The table below lists the mean nearest-neighbour distance and elastic constant C44 of 10 crystals that contain strontium, as calculated with PET-OMAD-S in UPET.

```
crystal	structure	mean nearest-neighbour distance (Å)	C44 (GPa)
SrCuO2	P4/mmm	2.104	48.68
Sr5Ge3H	I4/mcm	2.682	24.56
SrCu2SiS4	I-42m	2.280	24.91
Sr2ScAsO6	P4/mmm	2.067	67.74
BaSrZr2O6	P4/mmm	2.241	72.06
SrCu2Si2	I4/mmm	2.559	68.17
BaSrGa10	P6/mmm	2.824	12.25
BaSrIN	R3m	2.872	19.96
SrAs2S6	P-31m	2.428	18.47
Sr2Bi	I4/mmm	3.408	17.85
```

As the mean nearest-neighbour distance increases, the elastic constant C44 mostly decreases. Compare Sr5Ge3H with SrAs2S6. The mean nearest-neighbour distance is larger for Sr5Ge3H (2.682 Å, against 2.428 Å), while the elastic constant C44 of Sr5Ge3H is higher (24.56 GPa, against 18.47 GPa). SrCu2SiS4 and BaSrZr2O6 have nearly the same mean nearest-neighbour distance (2.280 Å and 2.241 Å) but clearly different elastic constants C44: 24.91 GPa and 72.06 GPa.